Calculated mean nearest-neighbour distance and surface energy, films that contain oxygen

Below are mean nearest-neighbour distance and surface energy for 15 films that contain oxygen. All numbers come from our own MACE-MPA-0 calculations in MACE.

```
crystal         crystal structure    film  mean nearest-neighbour distance (Å)  surface energy (J/m²)
Li2ZrO3(010)                 C2/c  13.6 Å                               2.0370                    2.1
OsO2(001)                  rutile   8.0 Å                               1.8956                    2.0
MgZnO2(11-20)                R-3m   4.6 Å                               2.0550                    1.8
RuO2(001)                  rutile   9.4 Å                               1.9252                    1.7
ZnO(110)                rock salt   7.6 Å                               2.0998                    1.4
ZrSiN2O(010)                   Cc   8.6 Å                               1.7262                    1.3
CaSnO3(11-20)                 R-3   8.3 Å                               2.1029                    1.2
Al2Ge2O7(001)                C2/c  13.7 Å                               1.7585                    1.1
Ag2O(11-20)             CdI2 type   4.6 Å                               2.2771                    0.8
TiTa2NbO8(010)               Imm2  10.3 Å                               1.9589                    0.8
Mg3Zn2O5(010)                Immm   4.2 Å                               2.1300                    0.7
Al2O3(100)                   C2/m  11.6 Å                               1.8020                    0.6
Sr4As2O(100)               I4/mmm  12.2 Å                               2.7458                    0.6
Li2O(111)            antifluorite  15.9 Å                               2.0011                    0.4
TiO2(100)                    C2/m   5.9 Å                               1.8861                    0.3
```

Comparing the surface energy with the mean nearest-neighbour distance across the table reveals no clear pattern. Li2ZrO3(010) has the highest surface energy in the table, at 2.1 J/m², and TiO2(100) the lowest, at 0.3 J/m².